## Calculated density of states near the Fermi level and work function of films that contain silicon

The table lists the density of states near the Fermi level and work function of 10 films that contain silicon, which we calculate with WC in SIESTA 5.4.2. A relaxation with PBEsol precedes these calculations and fixes the structures.

| crystal | crystal structure | film | DOS within 0.2 eV of the Fermi level (states/eV per atom) | work function (eV) |
|---|---|---|---|---|
| ZrCo2Si2(100) | I4/mmm | 5.6 Å | 1.05 | 4.285 |
| TiVSi4(110) | F222 | 4.0 Å | 0.67 | 3.792 |
| MnSi(001) | P2_13 | 4.5 Å | 0.63 | 4.304 |
| HfNi2Si2(100) | I4/mmm | 3.7 Å | 0.61 | 4.295 |
| TaNiSi(110) | half-Heusler | 6.0 Å | 0.61 | 4.496 |
| YAlSi(110) | Cmcm | 7.4 Å | 0.58 | 3.624 |
| LaNiPtSi2(100) | I4mm | 8.3 Å | 0.57 | 3.962 |
| Pt2SiGe(010) | Pmc2_1 | 6.0 Å | 0.56 | 4.769 |
| TiSi(010) | Cmmm | 4.1 Å | 0.51 | 3.423 |
| Si3C(11-20) | R3m | 10.0 Å | 0.30 | 4.645 |

The work function spans from 3.423 eV for TiSi(010) to 4.769 eV for Pt2SiGe(010). For these crystals, knowing the density of states near the Fermi level tells us little about the work function.